Table of formation energy, mean nearest-neighbour distance, net spin moment per atom and density for crystals of space group I4/mmm that contain nickel

The table below contains 11 crystals of space group I4/mmm that contain nickel, together with their formation energy, mean nearest-neighbour distance, net spin moment per atom and density as calculated in VASP with PBEsol.

```
crystal,formation energy (eV/atom),mean nearest-neighbour distance (Å),net moment per atom (μB),density (g/cm³)
NdNi2Si2,-0.812,2.4521,0.680,6.990
AlFeCoNi,-0.324,2.4406,1.037,7.402
La4Ni3O10,-2.488,2.0647,0.018,7.477
MnNi3,-0.067,2.4703,1.105,8.918
Mn2FeCoNi12,-0.057,2.4519,1.144,9.025
Zn2Ni5Cu,-0.117,2.4878,0.129,9.177
Co5Ni4,-0.005,2.4327,1.170,9.436
Mn2CoNi12Pt,-0.039,2.4638,0.965,10.110
Fe12CoNiPt2,-0.006,2.4573,2.192,10.373
Co2NiPt,-0.054,2.5288,1.130,13.200
Ni4Ir5,0.078,2.5927,0.126,17.396
```

In most cases, the crystals with a higher formation energy are also those with a higher density. One exception concerns Co5Ni4 and Co2NiPt. The formation energy is higher for Co5Ni4 (-0.005 eV/atom) than for Co2NiPt (-0.054 eV/atom), while the density of Co5Ni4, at 9.436 g/cm³, is lower than that of Co2NiPt, at 13.200 g/cm³.